# Point defects in crystals that contain copper: change in volume per atom, distance to the site's neighbours and maximum atomic spin moment

For each of 15 point defects in crystals that contain copper, the table gives change in volume per atom, distance to the site's neighbours and maximum atomic spin moment. These are r2SCAN results obtained with the unnamed code.

| crystal | crystal structure | defect | change in volume (%) | mean distance to neighbours (Å) | max. spin moment of an atom (μB) |
|---|---|---|---|---|---|
| Cu2ZnSnS4 | I-4 | Ru-doped, cell of 40 atoms | −0.1 | 2.3125 | 1.191 |
| YCuO2 | R-3m | Co-doped, cell of 28 atoms | 0.1 | 1.8019 | 1.854 |
| SrCuO2 | P4/mmm | Fe-doped, cell of 32 atoms | 0.4 | 1.8874 | 2.924 |
| Zn2CuAs2O8 | P-1 | 6.25% N | 0.5 | 1.7933 | 0.692 |
| Al2CuO4 | spinel | Fe-doped, cell of 28 atoms | 0.7 | 1.8980 | 3.890 |
| CuInS2 | I-42d | Ru-doped, cell of 40 atoms | 0.8 | 2.3888 | 1.907 |
| CsCuC2 | P4_2/mmc | P-doped, cell of 32 atoms | 0.8 | 1.6257 | 0.261 |
| InCuSe2 | I-42d | Rh-doped, cell of 32 atoms | 0.9 | 2.4719 | 1.255 |
| Cu2SiS3 | Cc | 25% V | 1.1 | 2.2630 | 1.312 |
| InCuO2 | R-3m | Hg-doped, cell of 28 atoms | 1.7 | 2.3776 | 0.126 |
| CuBSe2 | I-42d | I-doped, cell of 32 atoms | 2.4 | 2.4634 | 0.237 |
| CdCu2GeS4 | Pmn2_1 | Br-doped, cell of 32 atoms | 2.4 | 2.6606 | 0.205 |
| CuCSN | R3m | 6.25% Cd | 3.5 | 2.3055 | 0.185 |
| ScGaCu2O4 | P-3m1 | Cd-doped, cell of 32 atoms | 3.7 | 2.2443 | 0.116 |
| CuBC4N4 | P-43m | Pb-doped, cell of 40 atoms | 4.8 | 2.5636 | 0.188 |

Change in volume per atom: maximum 4.8 % (Pb-doped CuBC4N4), minimum −0.1 % (Ru-doped Cu2ZnSnS4). In most cases, the larger the maximum atomic spin moment, the smaller the change in volume per atom. The tendency does not hold for Fe-doped Al2CuO4 and Ru-doped Cu2ZnSnS4. Although the maximum atomic spin moment of Fe-doped Al2CuO4 (3.890 μB) is larger than that of Ru-doped Cu2ZnSnS4 (1.191 μB), its change in volume per atom (0.7 %) is larger than that of Ru-doped Cu2ZnSnS4 (−0.1 %). The mean change in volume per atom is 3.0 % among the 3 crystals that contain carbon and 1.2 % among the others.